Formation energy, mean nearest-neighbour distance and density of states near the Fermi level for a set of crystals of space group Pnnm

The table below lists the formation energy, mean nearest-neighbour distance and density of states near the Fermi level of 10 crystals of space group Pnnm, as calculated with r2SCAN in the unnamed code.

| crystal | formation energy (eV/atom) | mean nearest-neighbour distance (Å) | DOS within 0.2 eV of the Fermi level (states/eV per atom) |
|---|---|---|---|
| Ag2B | 0.8243 | 2.2325 | 0.397 |
| Ge2Sn | 0.3844 | 2.5862 | 0.351 |
| Al2Sn | 0.3825 | 2.6820 | 0.437 |
| NiSb2 | -0.1929 | 2.5396 | 0.386 |
| Pt2B | -0.2863 | 2.1552 | 0.206 |
| Rh2B | -0.2962 | 2.0988 | 0.787 |
| NbMoN2 | -0.8349 | 2.1957 | 0.444 |
| VMoN2 | -0.8520 | 2.0981 | 0.478 |
| HfMoN2 | -1.0348 | 2.2324 | 0.431 |
| TiMoN2 | -1.1167 | 2.1393 | 0.403 |

Ag2B is found to have the highest formation energy in the table (0.8243 eV/atom), while TiMoN2 has the lowest (-1.1167 eV/atom). Crystals with a higher formation energy mostly have a larger mean nearest-neighbour distance as well. Rh2B and HfMoN2 run against this tendency. Although Rh2B has the higher formation energy (-0.2962 eV/atom, compared with -1.0348 eV/atom for HfMoN2), its mean nearest-neighbour distance of 2.0988 Å is smaller than the 2.2324 Å of HfMoN2.